The table contains 12 films that contain indium together with their electron affinity and band gap, which were calculated with PBEsol in VASP.

| crystal | crystal structure | film | electron affinity (eV) | band gap (eV) |
|---|---|---|---|---|
| YSc4InN6(110) | – | 9 Å, In at the surface | 3.81 | 0.396 |
| Ga3In2As5(100) | C2 | 9.2 Å | 4.00 | 0.675 |
| GaIn3N4(11-20) | R3m | 6.9 Å | 4.65 | 0.713 |
| Y2Sc2InN5(110) | I4mm | 7.0 Å | 2.59 | 0.899 |
| In2SbAs(11-20) | P3m1 | 8.9 Å | 3.96 | 0.965 |
| ScInS2(11-20) | – | 7 Å, S at the surface | 4.00 | 0.995 |
| Na2In3AgS6(010) | C2/m | 17.0 Å | 3.78 | 1.141 |
| Al3In2As2P3(11-20) | R3m | 8.1 Å | 4.20 | 1.244 |
| RbInTe2(101) | – | 8 Å, Rb at the surface | 3.27 | 1.350 |
| InI(001) | – | 12 Å, In at the surface | 3.67 | 1.445 |
| AlIn4As3P2(100) | I-4m2 | 4.2 Å | 3.66 | 1.585 |
| Al2GaInN4(010) | Cm | 6.5 Å | 4.02 | 1.614 |

Within this set of crystals, electron affinity and band gap showed no clear connection.